### Crystals that contain aluminium: mean nearest-neighbour distance and density

This table collects calculated mean nearest-neighbour distance and density for 9 crystals that contain aluminium. The calculations were carried out in the chgnet package with CHGNet 0.3.0+D3(BJ). Calculations of this kind do not show whether all of these crystals can actually be made, and some of them exist only on paper.

```
crystal              structure  mean nearest-neighbour distance (Å)  density (g/cm³)
Al4SbAs3                 P-43m                                2.471            3.967
AlAs               zinc blende                                2.446            3.756
Al2Ga2SbAsP2                Cm                                2.395            4.195
LaAlO3        cubic perovskite                                2.048            6.560
ScAlGaN3                  I4mm                                2.017            5.220
AlGa2In2N5              C222_1                                1.993            6.057
AlGa4InN6                   Cm                                1.938            5.877
TaAlO4                    P2/c                                1.898            7.425
AlCuW2O8                    P2                                1.897            7.599
```

Crystals whose density is higher mostly turn out to have a smaller mean nearest-neighbour distance. LaAlO3 and AlGa4InN6 are a case where the tendency fails, since LaAlO3 has the higher density (6.560 g/cm³ compared with 5.877 g/cm³) but a mean nearest-neighbour distance that is larger (2.048 Å compared with 1.938 Å). Of the crystals in the table, AlCuW2O8 has the highest density (7.599 g/cm³) and AlAs has the lowest density (3.756 g/cm³).